### Formation energy and volume per atom for a set of crystals of space group Fm-3m that contain chlorine

For 9 crystals of space group Fm-3m that contain chlorine, the table gives the formation energy and volume per atom as calculated with MACE-MPA-0. The calculations were run in MACE 0.3.16. The mean atomic mass column does not come from the calculations but from the chemical formula.

```
crystal	formation energy (eV/atom)	volume per atom (Å³)	mean atomic mass (u)
K2PtCl6	-1.340	28.4	54.00
Rb2PtCl6	-1.363	30.9	64.30
Cs2PtCl6	-1.398	34.0	74.84
K3PCl6	-1.434	31.2	36.10
Cs3TlCl6	-1.603	40.3	81.58
K3BiCl6	-1.657	36.6	53.90
Li6FeCl8	-1.688	18.5	25.41
Li6ZnCl8	-1.772	18.5	26.04
K3ScCl6	-2.129	32.5	37.50
```

There is a general tendency for the mean atomic mass and the volume per atom to rise together, though not in every case. K2PtCl6 and K3PCl6 go against this. The mean atomic mass of K2PtCl6 is higher (54.00 u against 36.10 u), but its volume per atom is smaller than that of K3PCl6 (28.4 Å³ against 31.2 Å³). The volume per atom rises steadily along the series K2PtCl6 28.4 Å³, Rb2PtCl6 30.9 Å³, Cs2PtCl6 34.0 Å³, in which one element descends its group of the periodic table.